## Table of point defects in crystals that contain nitrogen with maximum atomic spin moment and maximum gap near the Fermi level

The numbers below are calculated, not measured: maximum atomic spin moment and maximum gap near the Fermi level for 18 point defects in crystals that contain nitrogen, obtained with LDA in CP2K. The crystal structures were relaxed beforehand with r2SCAN, not with the method used for these values.

| crystal | crystal structure | defect | max. spin moment of an atom (μB) | max. gap near the Fermi level (eV) |
|---|---|---|---|---|
| Al5InN6 | R3 | Al vacancy (site 2 of 3), cell of 23 atoms | 0.8 | 1.86 |
| Zn3SiGe2N6 | C2/m | Zn vacancy (site 2 of 2), cell of 35 atoms | 0.0 | 1.45 |
| Zn2GaNO2 | Cmc2_1 | Cd-doped, cell of 36 atoms | 0.3 | 0.61 |
| InAlN2 | P3m1 | In vacancy, cell of 35 atoms | 0.8 | 0.62 |
| Mg2SiGeN4 | P2_1 | Bi-doped, cell of 32 atoms | 0.7 | 1.16 |
| AlN | wurtzite | Mg-doped, cell of 36 atoms | 0.2 | 4.09 |
| AlGaB4N6 | Cm | Pb-doped, cell of 72 atoms | 0.4 | 1.95 |
| BN | zinc blende | F interstitial, cell of 55 atoms | 0.8 | 2.25 |
| Al2GaInN4 | P-42m | In vacancy, cell of 31 atoms | 0.7 | 1.25 |
| MgGa2SiN4 | I-42m | Cd-doped, cell of 40 atoms | 0.2 | 2.48 |
| Si2Ge3SnN8 | Pm | Ge vacancy (site 3 of 3), cell of 27 atoms | 1.0 | 1.54 |
| AlBN2 | R3m | Al vacancy, cell of 63 atoms | 0.8 | 2.11 |
| MgSiN2 | Pna2_1 | Sb-doped, cell of 32 atoms | 0.7 | 0.95 |
| Si2SnN4 | Pm | Sb-doped, cell of 28 atoms | 0.4 | 0.76 |
| B2PN | R3m | P vacancy, cell of 51 atoms | 0.8 | 0.62 |
| GaN | wurtzite | 5.56% Cl | 0.0 | 1.50 |
| Al5GaN6 | P31m | N vacancy (site 2 of 3), cell of 35 atoms | 0.3 | 2.69 |
| ScAlN2 | Pna2_1 | Al vacancy, cell of 31 atoms | 0.7 | 2.13 |

If you sort by maximum gap near the Fermi level, Mg-doped AlN comes out on top with 4.09 eV and Cd-doped Zn2GaNO2 at the bottom with 0.61 eV. Sorting by maximum atomic spin moment doesn't put the maximum gap near the Fermi level values in any recognisable order for this table.